### Films that contain lead: band gap, electron affinity and ionisation energy

For 8 films that contain lead, the following table gives the band gap, electron affinity and ionisation energy as calculated with LDA in PySCF 2.15.1. Before these calculations, all structures were relaxed with PBE.

| crystal | crystal structure | film | band gap (eV) | electron affinity (eV) | ionisation energy (eV) |
|---|---|---|---|---|---|
| CsPbBr3(100) | I4/mcm | 12.5 Å | 2.20 | 4.11 | 6.31 |
| Pb2TeS(11-20) | R-3m | 8.9 Å | 1.10 | 3.91 | 5.02 |
| PbTe(001) | rock salt | 9.8 Å | 0.81 | 4.17 | 4.99 |
| Pb4SeS3(10-10) | R-3m | 6.2 Å | 0.38 | 4.57 | 4.95 |
| Pb3Te2Se(10-10) | P-3m1 | 11.8 Å | 0.40 | 4.43 | 4.83 |
| SnPb2Se2S(11-20) | P3m1 | 6.5 Å | 0.48 | 4.35 | 4.83 |
| SnPbSeS(11-20) | R3m | 6.4 Å | 0.45 | 4.35 | 4.80 |
| GeSn2Pb(11-20) | P3m1 | 4.6 Å | 0.25 | 4.51 | 4.76 |

No crystal here goes above the band gap of CsPbBr3(100), which is 2.20 eV, or below that of GeSn2Pb(11-20), which is 0.25 eV. As a rule of thumb, the band gap tends to be smaller where the electron affinity is larger. There are exceptions. Not all crystals follow this pattern. The electron affinity is larger for CsPbBr3(100) (4.11 eV) than for Pb2TeS(11-20) (3.91 eV), whereas the band gap of CsPbBr3(100) (2.20 eV) is larger than that of Pb2TeS(11-20) (1.10 eV). Taking the 4 crystals that contain selenium on their own, their band gap averages 0.43 eV. For the remaining crystals the mean is 1.09 eV.